Listed below are 6 crystals that contain bismuth together with their density, Fermi velocity and formation energy. These quantities were computed with LDA, and the calculations were run in CP2K.

<table>
<tr><th>crystal</th><th>structure</th><th>density (g/cm³)</th><th>mean Fermi velocity (×10⁵ m/s)</th><th>formation energy (eV/atom)</th></tr>
<tr><td>YBiTeSe</td><td>R3m</td><td>7.27</td><td>4.7</td><td>-0.7091</td></tr>
<tr><td>CuBiS2</td><td>R3m</td><td>6.36</td><td>5.0</td><td>-0.1823</td></tr>
<tr><td>MgAgBi</td><td>half-Heusler</td><td>7.89</td><td>8.6</td><td>-0.1633</td></tr>
<tr><td>CuBiSe2</td><td>R3m</td><td>7.03</td><td>4.7</td><td>-0.0403</td></tr>
<tr><td>InBi</td><td>Immm</td><td>9.48</td><td>11.8</td><td>0.0067</td></tr>
<tr><td>GaBiN2</td><td>P-4m2</td><td>8.29</td><td>3.9</td><td>0.2211</td></tr>
</table>

A higher formation energy is, for the most part, accompanied by a higher density. One deviation concerns CuBiS2 and YBiTeSe. The formation energy is higher for CuBiS2, at -0.1823 eV/atom against -0.7091 eV/atom, but the density of CuBiS2, 6.36 g/cm³, is lower than that of YBiTeSe, 7.27 g/cm³.